## Calculated distance to the site's neighbours and change in volume per atom of point defects in crystals that contain arsenic

In the table, 7 point defects in crystals that contain arsenic appear with their distance to the site's neighbours and change in volume per atom. Each value was calculated with revPBE+D3(BJ) in CP2K 2026.2.

| crystal | crystal structure | defect | mean distance to neighbours (Å) | change in volume (%) |
|---|---|---|---|---|
| B2SbAs | R3m | Sn-doped, cell of 28 atoms | 2.2189 | -0.1 |
| Al4As3P | P-43m | Zn-doped, cell of 32 atoms | 2.4109 | -0.1 |
| Al4Sb3As | P-43m | Si-doped, cell of 32 atoms | 2.5766 | -0.1 |
| Al5GaAs6 | Pmm2 | Sn-doped, cell of 24 atoms | 2.6001 | 2.4 |
| In4As3P | Amm2 | 25% Pb | 2.7344 | 5.1 |
| In6As5P | Pm | Se-doped, cell of 24 atoms | 2.7412 | 1.4 |
| LaAs | rock salt | 3.7% Ca | 3.0467 | -0.2 |

The largest change in volume per atom in the table belonged to In4As3P with 25% Pb, at 5.1 %, while LaAs with 3.7% Ca had the smallest change in volume per atom, at -0.2 %. Sorting the crystals by change in volume per atom left their distance to the site's neighbours values in no recognisable order.